This entry lists 9 crystals that contain bismuth together with their band gap and formation energy, which I obtained from PBE calculations in Quantum ESPRESSO. Mean atomic masses follow from the formulas and are given here only for comparison.

```
crystal                mean atomic mass (u)  band gap (eV)  formation energy (eV/atom)
TlAuBi2 (P4/mmm)                     204.83           0.00                        0.12
Au5Bi (R32)                          198.97           0.00                        0.04
Ba3Cd2Bi3 (P-4m2)                    157.97           0.00                       -0.51
BaSrBi (Imm2)                        144.64           0.00                       -0.77
Cs4Ag2BiSb (Amm2)                    134.76           0.90                       -0.37
Cs3RbPd2Bi2As2 (Amm2)                126.48           0.52                       -0.44
NaBiSe2 (P3m1)                        97.48           1.32                       -0.61
K4Ag2BiSb (Amm2)                      87.86           0.96                       -0.38
Ca6BiSbN2 (Fm-3m)                     59.92           0.42                       -1.07
```

Crystals with a higher mean atomic mass mostly have a smaller band gap, though not without exceptions. Cs4Ag2BiSb does not fit this: its mean atomic mass is higher than that of Ca6BiSbN2 (134.76 u against 59.92 u), yet its band gap is larger (0.90 eV against 0.42 eV). Averaged over the 3 crystals that contain antimony, the band gap is 0.76 eV. For the rest it is 0.31 eV. PBE usually gives band gaps below the measured values.